## A survey of density and mean nearest-neighbour distance in crystals that contain cadmium

For 17 crystals that contain cadmium we collect here the density and mean nearest-neighbour distance, obtained from calculations with PBEsol in the unnamed code.

```json
[
  {"crystal": "Cd4Te2SeS", "structure": "Pm", "density (g/cm³)": 5.620, "mean nearest-neighbour distance (Å)": 2.6242},
  {"crystal": "ZrCd2SiO6", "structure": "Fm-3m", "density (g/cm³)": 6.607, "mean nearest-neighbour distance (Å)": 1.9813},
  {"crystal": "TiCdNi", "structure": "P-62m", "density (g/cm³)": 8.132, "mean nearest-neighbour distance (Å)": 2.6411},
  {"crystal": "Al2Cd3SnO8", "structure": "Cm", "density (g/cm³)": 6.181, "mean nearest-neighbour distance (Å)": 1.9801},
  {"crystal": "ZnCdSe2", "structure": "R-3m", "density (g/cm³)": 6.885, "mean nearest-neighbour distance (Å)": 2.6903},
  {"crystal": "Cd2Cu4Sn2Te7S", "structure": "Cm", "density (g/cm³)": 6.038, "mean nearest-neighbour distance (Å)": 2.5244},
  {"crystal": "CdSnO3", "structure": "R3c", "density (g/cm³)": 7.465, "mean nearest-neighbour distance (Å)": 2.0840},
  {"crystal": "MnCdTe2", "structure": "P-4m2", "density (g/cm³)": 5.464, "mean nearest-neighbour distance (Å)": 2.7254},
  {"crystal": "ZnCd5O6", "structure": "Cm", "density (g/cm³)": 6.907, "mean nearest-neighbour distance (Å)": 2.1587},
  {"crystal": "Mg2CdHg2Te5", "structure": "Imm2", "density (g/cm³)": 5.870, "mean nearest-neighbour distance (Å)": 2.7969},
  {"crystal": "CdPb6Se7", "structure": "R-3m", "density (g/cm³)": 8.248, "mean nearest-neighbour distance (Å)": 3.0015},
  {"crystal": "ZnCdO2", "structure": "P-6m2", "density (g/cm³)": 6.484, "mean nearest-neighbour distance (Å)": 2.1208},
  {"crystal": "KCdSb", "structure": "P4/nmm", "density (g/cm³)": 4.859, "mean nearest-neighbour distance (Å)": 3.1445},
  {"crystal": "Ti2CdSi", "structure": "P4/mmm", "density (g/cm³)": 6.142, "mean nearest-neighbour distance (Å)": 2.8207},
  {"crystal": "CdO", "structure": "R3m", "density (g/cm³)": 6.620, "mean nearest-neighbour distance (Å)": 2.1842},
  {"crystal": "CdPb3Te4", "structure": "Pm-3m", "density (g/cm³)": 8.110, "mean nearest-neighbour distance (Å)": 3.1699},
  {"crystal": "Cd2Cu4Si2Te7Se", "structure": "P1", "density (g/cm³)": 5.831, "mean nearest-neighbour distance (Å)": 2.5125}
]
```

Knowing the density of a crystal here tells us little about its mean nearest-neighbour distance, since the two do not appear to be related in any clear way. With a density of 6.181 g/cm³ for Al2Cd3SnO8 and 6.142 g/cm³ for Ti2CdSi, the two crystals are close in this respect, but their mean nearest-neighbour distance values of 1.9801 Å and 2.8207 Å are clearly apart.